Table of density and mean nearest-neighbour distance for crystals of space group P-4m2 that contain silicon

I ran PET-OMat-S calculations in UPET 0.3.1 on 9 crystals of space group P-4m2 that contain silicon to get their density and mean nearest-neighbour distance. The table gives the results. Unlike the other columns, the mean atomic mass needs no calculation, since the formula fixes it.

```
crystal,density (g/cm³),mean atomic mass (u),mean nearest-neighbour distance (Å)
La2FeRuSi2,6.4,82,2.61
ZrSiSe4,5.1,73,2.56
Ti2NiPtSi2,7.1,68,2.45
Ni2PtSi3,7.9,66,2.36
SiPbC2,7.6,65,2.03
ZrHf4TiSi2O16,6.7,49,1.82
Si11Sn,2.8,36,2.39
Si11Ge,2.6,32,2.37
GeSiC2,4.6,31,1.93
```

The mean nearest-neighbour distance ranges from 1.82 Å for ZrHf4TiSi2O16 to 2.61 Å for La2FeRuSi2. I see the mean atomic mass and the mean nearest-neighbour distance rising together in most cases: a crystal with a higher mean atomic mass usually has a larger mean nearest-neighbour distance. Compare Ni2PtSi3 with Si11Sn: the first has the higher mean atomic mass (66 u against 36 u) and still the smaller mean nearest-neighbour distance (2.36 Å against 2.39 Å).